Crystals that contain tin: maximum zone-centre phonon frequency without LO shift, volume per atom, minimum optical phonon frequency and refractive index

The table lists maximum zone-centre phonon frequency without LO shift, volume per atom, minimum optical phonon frequency and refractive index for 9 crystals that contain tin, all calculated with r2SCAN+D3(BJ) in the unnamed plane-wave code.

```
crystal,structure,"max. phonon at Γ, no LO shift (cm⁻¹)",volume per atom (Å³),min. optical phonon at Γ (cm⁻¹),long-wavelength refractive index
SnO2,P6_222,926.9,22.6,-95.27,1.663
SnAs2H22C16Br6F2,P-1,3207.0,13.6,21.26,1.726
PtSnS4,P3m1,366.0,21.1,26.21,3.013
BaNaAgSnSe4,C2,239.1,28.5,30.72,2.448
SnS2,Fd-3m,326.5,23.1,63.13,2.539
Ba2SnO4,I4/mmm,618.7,16.3,92.96,1.998
SnO2,rutile,771.7,12.0,112.66,2.022
SnSeS,P3m1,318.9,24.6,145.35,2.808
SnSiO4,Cmmm,867.4,9.8,146.12,1.930
```

Range of refractive index: from 1.663 for SnO2 (P6_222) up to 3.013 for PtSnS4. There is a general tendency for a higher maximum zone-centre phonon frequency without LO shift to come with a lower refractive index. An exception is PtSnS4 against BaNaAgSnSe4. Its maximum zone-centre phonon frequency without LO shift is higher (366.0 cm⁻¹ against 239.1 cm⁻¹), yet its refractive index is higher (3.013 against 2.448). Among the 3 crystals that contain sulfur, the mean refractive index comes to 2.787, while the others have a mean of 1.964. Imaginary frequencies are written as negative numbers in the phonon table. Any one of them shows that the structure is unstable in this form.